The formation energy, longitudinal speed of sound and mean nearest-neighbour distance shown for the following 15 crystals that contain carbon were obtained by calculation, with PBEsol as the method and GPAW as the code.

```
crystal,formation energy (eV/atom),longitudinal speed of sound (km/s),mean nearest-neighbour distance (Å)
K2SrC2O6 (R-3m),-2.07,5.0,1.6846
Si3PbC4 (Pmm2),0.27,7.9,1.9292
Si3GeC2 (Cc),0.12,9.0,1.9811
AlCo3C (Pm-3m),-0.27,7.7,1.9987
Fe3GeC (Pm-3m),-0.04,7.6,2.0076
GaFe3C (Pm-3m),-0.12,7.2,2.0221
MgCo3C (Pm-3m),-0.09,7.6,2.0245
ZnFe3C (Pm-3m),-0.02,7.2,2.0245
TiSnC2 (P-4m2),0.38,6.4,2.0789
Ga4SeC2S (I-4),-0.09,6.1,2.1202
Mo4C3 (Cmmm),-0.09,8.1,2.1297
W4C3 (Cmmm),0.01,6.3,2.1438
V2GeC (R3m),-0.53,7.3,2.1654
Ti3TaC4 (Pm-3m),-0.90,8.7,2.1701
Si6Ge5C (P31m),0.09,6.7,2.1882
```

Of all entries, K2SrC2O6 shows the lowest longitudinal speed of sound, 5.0 km/s, while Si3GeC2 shows the highest, 9.0 km/s. There is no clear connection between the mean nearest-neighbour distance and the longitudinal speed of sound of these crystals. For Ga4SeC2S and Mo4C3, the mean nearest-neighbour distance is almost the same (2.1202 Å against 2.1297 Å), whereas the longitudinal speed of sound differs clearly (6.1 km/s against 8.1 km/s).